# Computed minimum optical phonon frequency and volume per atom for crystals that contain cadmium

Using SevenNet at the SevenNet-l3i5 level, I obtained the minimum optical phonon frequency and volume per atom of 7 crystals that contain cadmium, as listed below.

| crystal | structure | min. optical phonon at Γ (cm⁻¹) | volume per atom (Å³) |
|---|---|---|---|
| MgCdPb2P4 | I-4 | 60 | 28.025 |
| YNbCd2O6 | Fm-3m | -269 | 14.739 |
| Ga2CdSnO6 | P-6m2 | -186 | 13.204 |
| MgCd3Sn2O6 | P3m1 | -26 | 17.140 |
| Ga2Cd3Pt3 | Pmm2 | 43 | 18.855 |
| CdFePtPb | P4mm | 72 | 18.278 |
| CdAu10Sn | C2 | 24 | 18.812 |

In most cases, the crystal with the larger volume per atom also has the higher minimum optical phonon frequency. Not every pair follows this. For Ga2Cd3Pt3 the volume per atom is 18.855 Å³ and for CdFePtPb it is 18.278 Å³, so Ga2Cd3Pt3 has the larger volume per atom, yet the minimum optical phonon frequency of Ga2Cd3Pt3, 43 cm⁻¹, is lower than that of CdFePtPb, 72 cm⁻¹. I average the minimum optical phonon frequency separately: -160 cm⁻¹ for the 3 crystals that contain oxygen, and 50 cm⁻¹ for the rest. In this table CdFePtPb has the highest minimum optical phonon frequency, 72 cm⁻¹, and YNbCd2O6 the lowest, -269 cm⁻¹. The phonon frequencies in the table include a negative value. By convention this denotes an imaginary frequency, and an imaginary frequency shows that the structure is not stable as given.